### Calculated electron affinity, ionisation energy and band gap for films that contain oxygen

Using VASP 6.6.1 and r2SCAN+D4, the electron affinity, ionisation energy and band gap were calculated for 7 films that contain oxygen, as listed in the table below. Each crystal structure had first been relaxed with r2SCAN, and these calculations build on that.

| crystal | crystal structure | film | electron affinity (eV) | ionisation energy (eV) | band gap (eV) |
|---|---|---|---|---|---|
| SiO2(0001) | P3_221 | 9.1 Å | 4.29 | 8.700 | 4.4 |
| MgSb2O6(100) | P4_2/mnm | 7.0 Å | 6.19 | 8.555 | 2.4 |
| Li2SiO3(110) | Cmc2_1 | 13.7 Å | 2.01 | 7.128 | 5.1 |
| NaHO(010) | P2_1/m | 6.7 Å | 1.11 | 4.396 | 3.3 |
| Bi2TeO2(101) | I4/mmm | 11.4 Å | 3.29 | 4.137 | 0.8 |
| LaCuSeO(100) | P4/nmm | 4.0 Å | 2.63 | 4.037 | 1.4 |
| Cs2O(11-20) | R-3m | 8.3 Å | 0.97 | 2.000 | 1.0 |

The ionisation energy mostly rises along with the band gap. Li2SiO3(110) and SiO2(0001) go against this: Li2SiO3(110) has a band gap of 5.1 eV and SiO2(0001) one of 4.4 eV, but the ionisation energy is 7.128 eV for Li2SiO3(110) and 8.700 eV for SiO2(0001), so that of Li2SiO3(110) is lower.